Crystals that contain indium: volume per atom and estimated Vickers hardness

This table covers 10 crystals that contain indium. Its columns hold the volume per atom and estimated Vickers hardness, which we obtain from PBEsol calculations in VASP.

```
crystal      structure  volume per atom (Å³)  estimated Vickers hardness (GPa)
In5Sb3P2           R3m                 30.79                                 3
Al2In3As3P2        R3m                 24.92                                 5
In4Sb3As         P-4m2                 32.97                                 3
In3P2N            P3m1                 21.90                                 5
Ga2InSb3         I-4m2                 30.54                                 4
Ga4InP5            I-4                 21.05                                 7
Ga3InSbAs2P       Pmm2                 24.70                                 6
Al3InP4             Pm                 21.58                                 6
Al3InN4          P-43m                 11.58                                15
AlIn3Sb2P2        Amm2                 28.36                                 4
```

Crystals with a higher estimated Vickers hardness mostly have a smaller volume per atom. The tendency fails for Ga3InSbAs2P against In3P2N: the estimated Vickers hardness of Ga3InSbAs2P is higher (6 GPa versus 5 GPa), and still its volume per atom is larger (24.70 Å³ versus 21.90 Å³). The volume per atom ranges from 11.58 Å³ for Al3InN4 to 32.97 Å³ for In4Sb3As.